For 7 crystals of space group I-4, the Young's modulus, minimum direct gap, longitudinal speed of sound and refractive index were calculated with PBE using Quantum ESPRESSO and are given below.

```
crystal    Young's modulus (GPa)  minimum direct gap (eV)  longitudinal speed of sound (km/s)  long-wavelength refractive index
SiGe5N8                    270.4                    2.041                                 8.0                             2.370
SiGeO4                      56.9                    4.693                                 4.6                             1.576
Mg2SiSnN4                  196.4                    2.351                                 7.7                             2.295
Sc2CdS4                     24.6                    2.631                                 3.5                             2.270
BeCdSi2P4                  128.3                    1.445                                 6.8                             3.233
ScAl2InN4                  186.4                    2.667                                 7.6                             2.451
SiGeS4                      38.2                    2.510                                 4.0                             2.341
```

Sorted by Young's modulus, the crystals stand in precisely the order obtained by sorting them by longitudinal speed of sound.